### Computed mean nearest-neighbour distance and density for a set of crystals of space group P3m1

This table gathers calculated values of the mean nearest-neighbour distance and density for 18 crystals of space group P3m1. All of them come from PBE+D3(BJ) calculations run in VASP.

```
crystal     mean nearest-neighbour distance (Å)  density (g/cm³)
Y2Bi2AsCl                                  2.96              6.8
BiSbSe2                                    2.89              7.1
ScBiPI                                     2.86              6.4
Cd2SbBr                                    2.84              5.9
ZrSn3Se4S4                                 2.64              5.2
Hf3TeSe3S2                                 2.63              7.4
Ga4Hg4Se7S                                 2.59              7.0
V2Te2SeS                                   2.54              6.3
Hf2TiSe3S3                                 2.54              6.3
TiWTe2S2                                   2.53              7.2
Re4Se5S3                                   2.46              9.5
Zn4Te2SeS                                  2.46              5.3
NbW3SeS7                                   2.43              7.3
Al8Se5S3                                   2.40              3.2
VMoSeS3                                    2.39              5.1
SrHg2SnO5                                  2.34              9.0
AlGa2B3As6                                 2.24              5.5
Ga3B3AsN5                                  1.75              5.4
```

Among all entries, Re4Se5S3 shows the highest density and Al8Se5S3 the lowest density, with values of 9.5 g/cm³ and 3.2 g/cm³ respectively. In this table, density and mean nearest-neighbour distance show no clear relation to each other. A similar density, 5.3 g/cm³ for Zn4Te2SeS and 5.4 g/cm³ for Ga3B3AsN5, does not lead to a similar mean nearest-neighbour distance here: the values are 2.46 Å and 1.75 Å.